The electron affinity, band gap and ionisation energy of films that contain gallium

The table below holds 12 films that contain gallium. Its columns give the electron affinity, band gap and ionisation energy. The values come from calculations with optB88-vdW in CP2K. The crystal structures were relaxed beforehand with PBEsol.

| crystal | crystal structure | film | electron affinity (eV) | band gap (eV) | ionisation energy (eV) |
|---|---|---|---|---|---|
| Ga2PN(11-20) | R3m | 3.5 Å | 3.554 | 2.4 | 5.921 |
| Ga2Se3(010) | Cc | 5.8 Å | 4.243 | 1.4 | 5.650 |
| NbGaO4(001) | C2/m | 6.3 Å | 3.476 | 3.7 | 7.221 |
| GaInS3(11-20) | R3c | 6.4 Å | 5.329 | 1.1 | 6.383 |
| Al2GaP3(11-20) | P3m1 | 3.9 Å | 3.864 | 2.2 | 6.052 |
| Ga3SbAs2(100) | Imm2 | 4.1 Å | 3.775 | 1.3 | 5.040 |
| AlGa4As3P2(11-20) | R3m | 3.9 Å | 3.845 | 1.7 | 5.563 |
| GaAs(10-10) | wurtzite | 13.8 Å | 4.272 | 0.7 | 4.992 |
| GaBSb2(11-20) | P3m1 | 4.0 Å | 4.302 | 0.9 | 5.212 |
| Al3GaIn2N6(10-10) | – | 9 Å, In at the surface | 4.224 | 1.2 | 5.414 |
| LiGaS2(010) | Pna2_1 | 7.9 Å | 3.753 | 2.8 | 6.579 |
| Ga3In2As5(11-20) | R3m | 6.2 Å | 4.635 | 0.3 | 4.982 |

Look at the electron affinity and the band gap side by side. Where the electron affinity is larger, the band gap is mostly smaller. One exception is GaInS3(11-20) against GaAs(10-10). GaInS3(11-20) has the larger electron affinity (5.329 eV against 4.272 eV). Yet its band gap is larger: 1.1 eV against 0.7 eV. Likewise, compare Al2GaP3(11-20) with Ga3SbAs2(100). The electron affinity of Al2GaP3(11-20) is 3.864 eV, and that of Ga3SbAs2(100) is 3.775 eV. The larger electron affinity belongs to Al2GaP3(11-20). The band gap of Al2GaP3(11-20) is nevertheless larger, with 2.2 eV against 1.3 eV. The 3 crystals that contain indium have a mean band gap of 0.9 eV. The others have a mean of 1.9 eV. The range of the band gap runs from 0.3 eV for Ga3In2As5(11-20) to 3.7 eV for NbGaO4(001).